Outward shift of the neighbours, maximum shift of a host atom, gap between filled and empty levels and defect formation energy of oxygen vacancies

The table below lists the outward shift of the neighbours, maximum shift of a host atom, gap between filled and empty levels and defect formation energy of 10 oxygen vacancies, as calculated with LDA in CP2K.

| crystal | crystal structure | defect | mean outward shift of neighbours (Å) | max. shift of a host atom (Å) | gap between filled and empty levels (eV) | defect formation energy (eV) |
|---|---|---|---|---|---|---|
| Ti2SnPb3O9 | Cm | O vacancy (site 2 of 6), cell of 44 atoms | −0.20 | 0.6 | 1.97 | 3.38 |
| Ag2O | P4_2/nnm | O vacancy, +1.5% biaxial strain in the (001) plane, cell of 23 atoms | −0.35 | 0.4 | 0.68 | 0.39 |
| Al2CdSnO6 | P-3m1 | O vacancy (next to 3 Al), cell of 29 atoms | −0.05 | 0.3 | 0.00 | 6.31 |
| SiGe2SnO8 | P2 | O vacancy (site 4 of 4), cell of 23 atoms | −0.08 | 0.3 | 2.02 | 4.45 |
| Mg4ZnCdO6 | P2/m | O vacancy (site 2 of 4), cell of 23 atoms | −0.04 | 0.3 | 1.79 | 4.55 |
| TiO2 | C222_1 | O vacancy (site 1 of 3), cell of 35 atoms | −0.18 | 0.2 | 0.50 | 6.38 |
| Mg5ZnO6 | P2/m | O vacancy (site 3 of 4), cell of 23 atoms | −0.04 | 0.2 | 2.21 | 6.01 |
| GeSn3O8 | Immm | O vacancy (site 3 of 3), cell of 23 atoms | −0.03 | 0.2 | 1.09 | 4.33 |
| ZrSn3O8 | Immm | O vacancy (site 1 of 3), cell of 23 atoms | −0.06 | 0.2 | 0.56 | 4.76 |
| ZrO2 | P2_1/c | O vacancy (3-fold site), cell of 23 atoms | 0.00 | 0.1 | 0.44 | 0.96 |

A larger maximum shift of a host atom is usually accompanied by a smaller outward shift of the neighbours in this table. Not every pair follows the trend. The O vacancy in Mg4ZnCdO6, whose maximum shift of a host atom is larger than that of the O vacancy in TiO2 (0.3 Å versus 0.2 Å), has an outward shift of the neighbours of −0.04 Å, which is larger than the −0.18 Å found for the O vacancy in TiO2. Among the crystals in the table, the O vacancy in ZrO2 has the largest outward shift of the neighbours, at 0.00 Å, while the O vacancy in Ag2O has the smallest, at −0.35 Å. Only neutral defects are treated, and the energies assume that atoms are exchanged with the pure elements.